### Films with (11-20) faces: calculated band gap, electron affinity and ionisation energy

For 10 films with (11-20) faces we collect here the band gap, electron affinity and ionisation energy, obtained from calculations with revPBE+D3(BJ) in VASP 6.6.1. The geometries used here come from an earlier relaxation with PBE.

```
crystal            crystal structure             film  band gap (eV)  electron affinity (eV)  ionisation energy (eV)
AlBAs2(11-20)                    R3m            7.4 Å          0.740                     4.3                    5.03
GaIn2SbAs2(11-20)               P3m1            6.6 Å          0.443                     4.3                    4.72
Cd2SeS(11-20)                   P3m1            8.6 Å          1.792                     4.1                    5.89
In2SbP(11-20)                    R3m            8.9 Å          0.914                     3.9                    4.76
MgCdSeS(11-20)                   R3m            8.4 Å          2.272                     3.8                    6.08
AlGaInAs3(11-20)                P3m1            8.3 Å          1.218                     3.8                    5.00
Zn2SeS(11-20)                    R3m            7.9 Å          2.217                     3.6                    5.81
CaAl2Ge2(11-20)                P-3m1            8.4 Å          0.369                     3.4                    3.76
MgZnSeS(11-20)                  P3m1            8.1 Å          2.702                     3.4                    6.08
Ge3Sn(11-20)                     R3m  4.2 Å, H-capped          1.606                     3.3                    4.88
```

On the whole, the band gap is larger in crystals whose ionisation energy is higher, although not in every case. The tendency breaks down for AlBAs2(11-20) and Ge3Sn(11-20): AlBAs2(11-20) has the higher ionisation energy of the two (5.03 eV against 4.88 eV), yet its band gap (0.740 eV) is smaller than that of Ge3Sn(11-20) (1.606 eV).